The table below lists the band gaps of 17 crystals that contain phosphorus, calculated with GLLB-SC in GPAW. All structures were relaxed with r2SCAN+D3(BJ) before these calculations were carried out. The column with the mean atomic mass is derived from the formula, not from the calculated results.

```
crystal         band gap (eV)  mean atomic mass (u)
B2PN (P-6m2)             0.65                    17
PF5 (P6_3/mmc)          12.78                    21
AsPO4 (Pnma)             7.71                    28
BPS4 (I222)              3.66                    28
SiP2 (Pbam)              1.92                    30
SiPCl (Cc)               1.63                    32
P4S5 (P2_1/m)            3.72                    32
PCl2 (P-1)               3.82                    34
PCl3 (P6_3)              6.34                    34
ZnPS3 (C2/m)             3.50                    39
InPS4 (I222)             3.73                    46
PBr2 (P-1)               3.29                    64
PBr3 (P6_3)              4.78                    68
CdPSe3 (R-3)             2.25                    76
Cd2AsPSe6 (R3)           2.03                    80
PI3 (P6_3)               3.30                   103
PI3 (R-3)                3.08                   103
```

In this set of crystals, band gap and mean atomic mass do not appear to be related in any clear way. In terms of band gap, PF5 comes out on top with 12.78 eV, and B2PN at the bottom with 0.65 eV.